# The Young's modulus and longitudinal speed of sound of crystals of space group Amm2 that contain palladium

This table gives the Young's modulus and longitudinal speed of sound for 9 crystals of space group Amm2 that contain palladium. The values come from calculations with MACE-MPA-0, done in MACE 0.3.16.

| crystal | Young's modulus (GPa) | longitudinal speed of sound (km/s) |
|---|---|---|
| NiPd5Si3 | 110 | 5.0 |
| Ni2PdPtRu2Si3 | 197 | 5.5 |
| Pd3Pt2RuSi3 | 155 | 4.8 |
| Ni2Pd4Ge3 | 78 | 4.3 |
| La2Al4Ag3Pd3 | 102 | 4.3 |
| Pd5PtSi3 | 139 | 4.9 |
| Ti3CoPd2Ge3 | 171 | 5.6 |
| NiPd5Ge3 | 109 | 4.5 |
| Pd3PtRu2Si3 | 166 | 5.1 |

In most cases, a higher Young's modulus goes with a higher longitudinal speed of sound. Compare Pd3Pt2RuSi3 with NiPd5Si3. The Young's modulus is higher for Pd3Pt2RuSi3 (155 GPa) than for NiPd5Si3 (110 GPa). Still, the longitudinal speed of sound of Pd3Pt2RuSi3 is lower, at 4.8 km/s against 5.0 km/s. Not every crystal here has been made. Calculations of this kind cannot tell whether it can be. Some are known only on paper.